**Crystals of the Cu3Au type that contain palladium compared by elastic constant C11, Poisson's ratio, density of states near the Fermi level and density**

This covers 6 crystals of the Cu3Au type that contain palladium. The elastic constant C11, Poisson's ratio, density of states near the Fermi level and density in the table were all obtained from r2SCAN calculations in VASP.

| crystal | C11 (GPa) | Poisson's ratio | DOS within 0.2 eV of the Fermi level (states/eV per atom) | density (g/cm³) |
|---|---|---|---|---|
| Pd3Ir | 314 | 0.3258 | 1.278 | 14.4 |
| AlPd3 | 222 | 0.3595 | 0.754 | 9.9 |
| Cu3Pd | 207 | 0.3589 | 0.344 | 9.9 |
| ZrPd3 | 276 | 0.3065 | 0.417 | 10.6 |
| YPd3 | 197 | 0.3131 | 0.410 | 9.8 |
| TiPd3 | 286 | 0.2987 | 0.495 | 10.3 |

There is a general tendency for the elastic constant C11 to be higher where the density is higher, with some exceptions. One exception is ZrPd3 compared with TiPd3: the density of ZrPd3 is higher (10.6 g/cm³ against 10.3 g/cm³), but its elastic constant C11 is lower, at 276 GPa against 286 GPa. The highest elastic constant C11 here belongs to Pd3Ir, at 314 GPa. The lowest elastic constant C11 belongs to YPd3, at 197 GPa.